### Mean nearest-neighbour distance, density and minimum direct gap for a set of crystals that contain zirconium

Below are the mean nearest-neighbour distance, density and minimum direct gap of 10 crystals that contain zirconium. They come from HSE06 calculations in VASP. The column for mean atomic mass is derived from the formula rather than calculated.

\begin{tabular}{lrrrrr}
\hline
crystal & structure & mean nearest-neighbour distance (Å) & density (g/cm³) & minimum direct gap (eV) & mean atomic mass (u) \\
\hline
ZrPdSn & half-Heusler & 2.745 & 8.248 & 1.48 & 105.45 \\
ZrGe2SnO6 & P4/mmm & 2.174 & 5.634 & 2.85 & 45.12 \\
MgZrN2 & R-3m & 2.230 & 5.247 & 3.22 & 35.89 \\
Ba2ZrTiO6 & P4mm & 2.135 & 6.116 & 4.02 & 50.97 \\
ZrTiO4 & I-4m2 & 1.977 & 4.402 & 4.10 & 33.85 \\
ZrO2 & rutile & 2.100 & 5.340 & 5.28 & 41.07 \\
ZrO2 & P2\_1/c & 2.083 & 5.816 & 5.36 & 41.07 \\
SrZrO3 & R-3c & 2.179 & 5.423 & 5.42 & 45.37 \\
CaZrO3 & I4/mcm & 2.155 & 4.527 & 5.43 & 35.86 \\
ZrO2 & fluorite & 2.196 & 6.271 & 5.43 & 41.07 \\
\hline
\end{tabular}

For density, ZrPdSn stands at the top with 8.248 g/cm³. ZrTiO4 stands at the bottom with 4.402 g/cm³. The mean atomic mass largely follows the density. Crystals with a higher density mostly show a higher mean atomic mass.

An exception is ZrO2 (fluorite). Its density of 6.271 g/cm³ is higher than the 5.423 g/cm³ of SrZrO3. Its mean atomic mass of 41.07 u is lower than the 45.37 u of SrZrO3. SrZrO3 is less dense than ZrO2 (fluorite) despite its heavier atoms. The reason is the room they take up: the volume per atom is 13.9 Å³, against 10.9 Å³ for ZrO2 (fluorite).